The table below lists the density and elastic constant C13 of 13 crystals that contain copper. All values were calculated with SevenNet-0 in SevenNet.

```
crystal     structure  density (g/cm³)  C13 (GPa)
CoCuW2         P4/mmm           14.659        194
Cu3Pt2          P-3m1           12.428         83
TaCo2Cu        P4/mmm           12.208        190
NiCu4Ag2Pt     P4/mmm           10.977        133
Cu4Ag5         I4/mmm            9.540         93
CoCu6Ag        P4/mmm            9.063        114
InCoCu           P3m1            8.794         76
Fe2Co3Cu3       P-4m2            8.751        150
CuBiO3           R-3c            7.517         70
NbCuWO6            R3            6.508         76
CuBiTe2         P-4m2            6.365         37
CuBiC2O6          R-3            5.606         54
CuSbS2           R-3m            5.427         58
```

Of the crystals listed, CoCuW2 has the highest elastic constant C13, at 194 GPa, and CuBiTe2 has the lowest elastic constant C13, at 37 GPa. As a rule, crystals with a higher density also have a higher elastic constant C13, though the tendency is not strict. Cu3Pt2 and Fe2Co3Cu3 show an exception. The density is higher for Cu3Pt2 (12.428 g/cm³, against 8.751 g/cm³ for Fe2Co3Cu3), yet the elastic constant C13 of Cu3Pt2 is lower: 83 GPa against 150 GPa. Of the crystals listed, 5 contain cobalt. Their mean elastic constant C13 is 145 GPa, while that of the others is 76 GPa. Although the density of InCoCu (8.794 g/cm³) is close to that of Fe2Co3Cu3 (8.751 g/cm³), their elastic constants C13 are well apart, at 76 GPa and 150 GPa.